Results for crystals of space group P-43m: volume per atom, band gap and density

Listed below are 9 crystals of space group P-43m together with their volume per atom, band gap and density. Each value is the result of a revPBE+D3(BJ) calculation performed in CP2K. Band gaps calculated with revPBE+D3(BJ) are usually smaller than measured ones.

```
crystal	volume per atom (Å³)	band gap (eV)	density (g/cm³)
Cd4TeSe3	29.753	0.62	5.680
GaIn3As4	26.782	0.00	5.532
Ga4Sb3As	27.009	0.00	5.526
Zn4Se3O	19.407	0.42	5.502
Cd4Se3S	27.474	0.80	5.429
GaIn3P4	23.950	0.90	4.663
GaAl3As4	22.294	1.25	4.193
GaB3P4	13.141	0.39	3.571
Al3GaP4	19.794	1.73	2.879
```

No crystal in the table exceeds the volume per atom of Cd4TeSe3, which is 29.753 Å³, and none falls below that of GaB3P4, which is 13.141 Å³. A higher density mostly goes together with a larger volume per atom in this table.

One departure from the trend concerns GaIn3As4 and Cd4Se3S. With a density of 5.532 g/cm³, GaIn3As4 lies above Cd4Se3S at 5.429 g/cm³, but its volume per atom, 26.782 Å³, is smaller than that of Cd4Se3S, 27.474 Å³. Density equals the mean atomic mass divided by the volume per atom. When these quantities are given in u and Å³, the quotient is multiplied by 1.6605 to obtain g/cm³. Among the crystals in the table, 3 contain phosphorus. Their mean volume per atom is 18.962 Å³, while that of the rest is 25.453 Å³. With a density of 5.502 g/cm³, Zn4Se3O is close to Cd4Se3S (5.429 g/cm³). Their volumes per atom, however, are clearly different: 19.407 Å³ for Zn4Se3O and 27.474 Å³ for Cd4Se3S.